# The mean nearest-neighbour distances of crystals that contain carbon

The following table gives the calculated mean nearest-neighbour distances of 13 crystals that contain carbon. The calculations were carried out with MACE-MPA-0 in MACE 0.3.16. The mean atomic mass given in the table is not a result of the calculations but follows directly from the formula.

| crystal | structure | mean nearest-neighbour distance (Å) | mean atomic mass (u) |
|---|---|---|---|
| Ta3NbC4 | Pm-3m | 2.240 | 85 |
| HfMo5CN5 | P3m1 | 2.195 | 62 |
| Mn6Hg2CN | P4/mmm | 2.168 | 76 |
| Hf2TiCN2 | Imm2 | 2.212 | 74 |
| Hf5NbC6 | C2/m | 2.300 | 88 |
| Si2GeC5 | Cm | 1.755 | 24 |
| CO2 | Cc | 1.398 | 15 |
| HfNbC2 | R-3m | 2.276 | 74 |
| Si4GeC | P3m1 | 2.151 | 33 |
| V2WMo2C5 | R-3m | 2.127 | 54 |
| ZrHf3PC3 | Pmmm | 2.341 | 87 |
| TiMo3C2N2 | P3m1 | 2.162 | 48 |
| Si4Ge5C3 | Cm | 1.988 | 43 |

Crystals with a larger mean nearest-neighbour distance tend to have a higher mean atomic mass as well. An exception is provided by Hf2TiCN2 and Mn6Hg2CN. The mean nearest-neighbour distance is larger for Hf2TiCN2, at 2.212 Å compared with 2.168 Å, yet the mean atomic mass of Hf2TiCN2 is lower, at 74 u compared with 76 u. The values of the mean nearest-neighbour distance extend from 1.398 Å, obtained for CO2, up to 2.341 Å, obtained for ZrHf3PC3. A nearly equal mean nearest-neighbour distance is found for Mn6Hg2CN (2.168 Å) and Si4GeC (2.151 Å), whereas the mean atomic mass is 76 u for the former and 33 u for the latter.

It should be kept in mind that these calculations say nothing about whether all of the crystals can be made. Some of them exist only on paper.